**Calculated minimum optical phonon frequency and maximum zone-centre phonon frequency without LO shift of crystals of space group Cmmm**

Below are the minimum optical phonon frequency and maximum zone-centre phonon frequency without LO shift of 12 crystals of space group Cmmm. They were calculated, not measured. The method was PET-MAD-S 1.6, and the program was UPET 0.3.1. The column of mean atomic mass was not calculated. It is derived from each formula.

| crystal | min. optical phonon at Γ (cm⁻¹) | mean atomic mass (u) | max. phonon at Γ, no LO shift (cm⁻¹) |
|---|---|---|---|
| Ca3BeF8 | -294 | 23 | 456.0 |
| BaMgC4 | -242 | 35 | 1924.6 |
| TaVS5 | -209 | 56 | 544.6 |
| NbBiO4 | -191 | 61 | 738.4 |
| SrMgC4 | -154 | 27 | 1962.2 |
| TaVSe5 | -128 | 90 | 316.3 |
| CaMgC4 | -127 | 19 | 1972.0 |
| Zr3NbN4 | -77 | 53 | 504.5 |
| ZnHg3Te4 | -46 | 147 | 183.6 |
| In4Te3S | -42 | 109 | 300.2 |
| Zr4CN | 30 | 65 | 559.8 |
| Al5Cu | 97 | 33 | 354.4 |

Where the mean atomic mass is higher, the maximum zone-centre phonon frequency without LO shift is mostly lower. NbBiO4 does not fit this pattern when set beside Ca3BeF8. Its mean atomic mass is higher, 61 u against 23 u. Its maximum zone-centre phonon frequency without LO shift is higher, 738.4 cm⁻¹ against 456.0 cm⁻¹. The series CaMgC4 1972.0 cm⁻¹, SrMgC4 1962.2 cm⁻¹, BaMgC4 1924.6 cm⁻¹ follows one group of the periodic table downward. Each step lowers the maximum zone-centre phonon frequency without LO shift. Split the table into the 3 crystals that contain magnesium and the others. The mean maximum zone-centre phonon frequency without LO shift is 1952.9 cm⁻¹ in the first group. It is 439.8 cm⁻¹ in the second. No crystal in the table exceeds the maximum zone-centre phonon frequency without LO shift of CaMgC4, which is 1972.0 cm⁻¹. None falls below that of ZnHg3Te4, which is 183.6 cm⁻¹. The phonon table lists imaginary frequencies as negative numbers. Each such entry shows that the structure is not stable in this form.